Point defects in crystals that contain niobium: computed distance to the site's neighbours, maximum gap near the Fermi level and change in volume per atom

We calculated the distance to the site's neighbours, maximum gap near the Fermi level and change in volume per atom of 10 point defects in crystals that contain niobium. The method was r2SCAN, and the program was VASP. The results are in the table.

| crystal | crystal structure | defect | mean distance to neighbours (Å) | max. gap near the Fermi level (eV) | change in volume (%) |
|---|---|---|---|---|---|
| NbFeSb | half-Heusler | W-doped, cell of 24 atoms | 2.5098 | 0.5 | -0.6 |
| La2TaNbO8 | P2 | Y-doped, cell of 24 atoms | 2.4205 | 4.0 | -2.7 |
| Y2TaNbO8 | C2 | 6.25% P | 2.4030 | 1.2 | 7.2 |
| LiNbO2 | P6_3/mmc | 25% Na | 2.3068 | 2.3 | 3.6 |
| ScNbSi2O8 | I-4m2 | Hf-doped, cell of 48 atoms | 2.1844 | 3.3 | 1.0 |
| TaNbO5 | P2/m | Zr-doped, cell of 28 atoms | 2.0817 | 2.5 | 1.6 |
| Ta3NbO10 | Cm | 5% N | 1.9499 | 1.6 | 0.6 |
| TaNb2VO10 | Amm2 | 25% Ti | 1.8961 | 1.5 | 0.8 |
| NbPO5 | P4/nmm | V-doped, cell of 28 atoms | 1.8359 | 2.0 | -1.5 |
| LiNbO3 | R3c | 12.5% Si | 1.8145 | 3.3 | -0.5 |

We looked for a link between maximum gap near the Fermi level and change in volume per atom. The table showed none that was clear.